The following table covers 11 crystals of three elements. It shows their calculated median optical transition energy, extinction coefficient at 193 nm, onset of strong absorption and refractive index at 589 nm, obtained with r2SCAN (shifted to the DSH gap) in VASP.

| crystal | structure | median optical transition energy (eV) | extinction coefficient at 193 nm | onset of absorption above 10 per μm (eV) | refractive index at 589 nm |
|---|---|---|---|---|---|
| NbTlF8 | Amm2 | 14.52 | 0.0 | 7.6 | 1.550 |
| TaTlF8 | Amm2 | 15.48 | 0.0 | 7.7 | 1.529 |
| VTlF8 | Amm2 | 11.31 | 0.0 | 7.3 | 1.608 |
| CaHF | half-Heusler | 12.71 | 0.0 | 8.5 | 1.535 |
| CaHF | P-43m | 12.37 | 0.0 | 6.6 | 1.575 |
| YAlO3 | cubic perovskite | 11.79 | 0.0 | 7.2 | 1.922 |
| CaHF | P4/nmm | 12.46 | 0.0 | 6.9 | 1.581 |
| TlSbF8 | Amm2 | 15.97 | 0.0 | 7.2 | 1.463 |
| CaHF | P4_222 | 12.32 | 0.1 | 6.5 | 1.578 |
| Al2TeS2 | I4_1md | 7.27 | 1.4 | 4.3 | 2.337 |
| Ga2TeS2 | I4_1md | 6.82 | 1.9 | 3.8 | 2.497 |

TlSbF8 has the highest median optical transition energy in the table, 15.97 eV. At the other end, Ga2TeS2 has the lowest median optical transition energy, 6.82 eV. On the whole, a higher refractive index at 589 nm goes with a lower median optical transition energy in this table. A few crystals may not follow this. The tendency does not hold everywhere. Take NbTlF8 and CaHF (half-Heusler). The refractive index at 589 nm of NbTlF8 is 1.550 and that of CaHF (half-Heusler) is 1.535, so NbTlF8 has the higher refractive index at 589 nm. Even so, the median optical transition energy of NbTlF8 is higher than that of CaHF (half-Heusler), 14.52 eV compared with 12.71 eV. Down the group, the median optical transition energy increases at every step: VTlF8 11.31 eV, NbTlF8 14.52 eV, TaTlF8 15.48 eV.